Values of surface energy and ionisation energy for films that contain germanium

This table lists the surface energy and ionisation energy of 9 films that contain germanium, calculated with PBE in VASP.

```
crystal,crystal structure,film,surface energy (J/m²),ionisation energy (eV)
Ge2N2O(110),Imm2,11.8 Å,1.46,6.815
Si4GeC(010),Cm,5.4 Å,1.17,4.951
MgGeN2(11-20),P3m1,8.1 Å,1.07,4.925
ZnGeO3(11-20),R-3,7.6 Å,0.98,7.241
HfGeO4(100),Cmmm,13.1 Å,0.78,7.871
BeGeAs2(11-20),R3m,9.7 Å,0.71,5.030
CdGeN2(11-20),R3m,6.7 Å,0.55,5.300
Ba2Ge(010),Pnma,10.9 Å,0.41,2.241
Ge4Se5S3(100),C2,15.3 Å,0.28,5.745
```

HfGeO4(100) comes out on top for ionisation energy with 7.871 eV, while Ba2Ge(010) sits at the bottom with 2.241 eV. The surface energy doesn't follow the ionisation energy in any obvious pattern across this table. The mean ionisation energy is 7.309 eV across the 3 crystals that contain oxygen, compared with 4.699 eV across the others.